### Crystals with the rutile structure: lattice parameter c, density and volume per atom

For 6 crystals with the rutile structure, the table gives lattice parameter c, density and volume per atom. The values come from r2SCAN+D3(BJ) calculations run in GPAW 26.7.0. Unlike the other columns, the mean atomic mass needs no calculation beyond the formula.

| crystal | c (Å) | density (g/cm³) | mean atomic mass (u) | volume per atom (Å³) |
|---|---|---|---|---|
| Cs2S | 5.56 | 3.06 | 99 | 53.83 |
| TeBr2 | 3.85 | 3.78 | 96 | 42.14 |
| SI2 | 3.77 | 4.15 | 95 | 38.17 |
| TeI2 | 4.09 | 4.30 | 127 | 49.07 |
| SeI2 | 3.89 | 4.39 | 111 | 42.00 |
| GeO2 | 2.87 | 6.24 | 35 | 9.28 |

Crystals with a larger volume per atom mostly have a lower density. The trend does not hold for TeI2 and TeBr2. Although the volume per atom of TeI2 is larger (49.07 Å³ versus 42.14 Å³), its density is higher (4.30 g/cm³ versus 3.78 g/cm³). TeI2 has the larger volume per atom, yet it is denser than TeBr2 because its atoms are heavier on average, at 127 u against 96 u. Density is mean atomic mass over volume per atom, so the heavier atoms more than make up for the extra room. GeO2 and Cs2S mark the two ends of the range in density, with 6.24 g/cm³ and 3.06 g/cm³.